Longitudinal speed of sound, shear modulus and elastic constant C11 across crystals of two elements

The table lists the longitudinal speed of sound, shear modulus and elastic constant C11 of 12 crystals of two elements, calculated with SevenNet-0+D3(BJ) in SevenNet.

| crystal | structure | longitudinal speed of sound (km/s) | shear modulus (GPa) | C11 (GPa) |
|---|---|---|---|---|
| AlN | wurtzite | 10.1 | 101 | 350 |
| GaN | wurtzite | 7.1 | 87 | 317 |
| ZnO | wurtzite | 5.8 | 37 | 189 |
| InN | wurtzite | 5.2 | 47 | 191 |
| KCl | rock salt | 4.3 | 12 | 49 |
| ZnSe | P6_3mc | 4.2 | 22 | 97 |
| CdS | wurtzite | 4.0 | 13 | 78 |
| KBr | rock salt | 3.2 | 10 | 41 |
| CdTe | wurtzite | 3.0 | 8 | 50 |
| HgS | zinc blende | 2.9 | 7 | 57 |
| HgSe | zinc blende | 2.7 | 8 | 53 |
| HgTe | zinc blende | 2.5 | 6 | 44 |

Of all entries, AlN has the highest elastic constant C11 (350 GPa) and KBr the lowest elastic constant C11 (41 GPa). On the whole, the shear modulus is higher where the elastic constant C11 is higher. HgS goes against this: its elastic constant C11 is higher than that of KCl (57 GPa against 49 GPa), yet its shear modulus is lower (7 GPa against 12 GPa).